Crystals of three elements: minimum direct gaps

What follows are calculated minimum direct gaps for 8 crystals of three elements. I did the calculations in FLEUR MaX-R8.1 at the PBE level. I should mention that the geometries were relaxed beforehand with PBEsol. The mean atomic mass I list is simply worked out from the formula of each crystal.

```
crystal	structure	mean atomic mass (u)	minimum direct gap (eV)
YAlSe3	Imma	71	0.6
Zn2SeS	P-4m2	60	1.7
HfGeO4	Cmmm	53	1.7
Na2IF	R-3m	48	1.8
YGa3N4	P-43m	44	1.9
Rb2TiCl6	Fm-3m	48	2.2
Mg4Zn3O7	R-3m	29	2.9
ZnBeS2	R3m	35	3.3
```

Where the mean atomic mass is higher, the minimum direct gap is mostly smaller. Rb2TiCl6 and YGa3N4 don't fit the trend. Although Rb2TiCl6 has the higher mean atomic mass (48 u versus 44 u), its minimum direct gap is larger: 2.2 eV against 1.9 eV. I get the largest minimum direct gap for ZnBeS2 (3.3 eV) and the smallest minimum direct gap for YAlSe3 (0.6 eV).